Calculated band gaps for crystals of space group Fm-3m

We calculated band gaps for 13 crystals of space group Fm-3m with PW91 in FLEUR MaX-R8.1, and the results are collected in the table below. The crystal structures had been relaxed beforehand with PBE. Unlike the other columns, mean atomic mass follows from the chemical formula alone.

```
crystal     band gap (eV)  mean atomic mass (u)
Na2SnCl6              2.3                  41.9
K2TaSbO6              2.3                  47.7
Fe3Si                 0.0                  48.9
Sr2HfTiO6             2.5                  49.8
Sr2HfGeO6             4.2                  52.2
Ba2YNbO6              3.0                  55.2
Sr2HfSnO6             3.8                  56.8
Cs2CuAsCl6            0.5                  61.7
Cs2LiLaCl6            4.5                  62.4
Ba2LuNbO6             3.0                  63.9
Ba2LaTaO6             3.5                  69.1
Cs2AgSbCl6            1.4                  70.8
Tl2SnCl6              2.4                  82.2
```

- For band gap, the range runs from 0.0 eV for Fe3Si up to 4.5 eV for Cs2LiLaCl6.
- There is no obvious pattern connecting mean atomic mass with band gap in the table.
- Averaged over the 7 crystals that contain oxygen, the band gap is 3.2 eV. The others average 1.8 eV.

Keep in mind that PW91 tends to give band gaps below the measured values.